We ran r2SCAN calculations in VASP 6.6.1 on 8 crystals that contain hafnium, and the table shows the resulting formation energy and density of states near the Fermi level. The mean atomic mass is not a result of the calculations but follows directly from the chemical formula.

```json
[
  {"crystal": "Zr3HfNbN5", "structure": "Imm2", "mean atomic mass (u)": 61.5, "formation energy (eV/atom)": -1.82, "DOS within 0.2 eV of the Fermi level (states/eV per atom)": 0.35},
  {"crystal": "HfTi3CN3", "structure": "P4mm", "mean atomic mass (u)": 47.0, "formation energy (eV/atom)": -1.77, "DOS within 0.2 eV of the Fermi level (states/eV per atom)": 0.35},
  {"crystal": "Zr2HfCN2", "structure": "P3m1", "mean atomic mass (u)": 66.8, "formation energy (eV/atom)": -1.74, "DOS within 0.2 eV of the Fermi level (states/eV per atom)": 0.27},
  {"crystal": "HfTiC", "structure": "R3m", "mean atomic mass (u)": 79.5, "formation energy (eV/atom)": -0.77, "DOS within 0.2 eV of the Fermi level (states/eV per atom)": 0.61},
  {"crystal": "HfCoNiSi2", "structure": "Cmme", "mean atomic mass (u)": 70.5, "formation energy (eV/atom)": -0.74, "DOS within 0.2 eV of the Fermi level (states/eV per atom)": 0.52},
  {"crystal": "Hf3Cr3C4", "structure": "P3m1", "mean atomic mass (u)": 74.0, "formation energy (eV/atom)": -0.42, "DOS within 0.2 eV of the Fermi level (states/eV per atom)": 0.20},
  {"crystal": "Hf2TiTaSi4", "structure": "Pmmm", "mean atomic mass (u)": 87.3, "formation energy (eV/atom)": -0.39, "DOS within 0.2 eV of the Fermi level (states/eV per atom)": 0.49},
  {"crystal": "Hf2TaVSi4", "structure": "Pmmm", "mean atomic mass (u)": 87.7, "formation energy (eV/atom)": -0.30, "DOS within 0.2 eV of the Fermi level (states/eV per atom)": 0.45}
]
```

Looking at the formation energy, the values span from -1.82 eV/atom for Zr3HfNbN5 to -0.30 eV/atom for Hf2TaVSi4. The mean atomic mass and the formation energy broadly move together here, with a higher mean atomic mass typically paired with a higher formation energy.

The tendency does not hold for Zr3HfNbN5 and HfTi3CN3. Although the mean atomic mass of Zr3HfNbN5 is higher (61.5 u against 47.0 u), its formation energy is lower than that of HfTi3CN3 (-1.82 eV/atom against -1.77 eV/atom). If we separate out the 3 crystals that contain nitrogen, their mean formation energy is -1.78 eV/atom, against -0.52 eV/atom for the remainder of the table. Calculations of this kind do not tell us whether all of these crystals can actually be made, and some of them exist only on paper.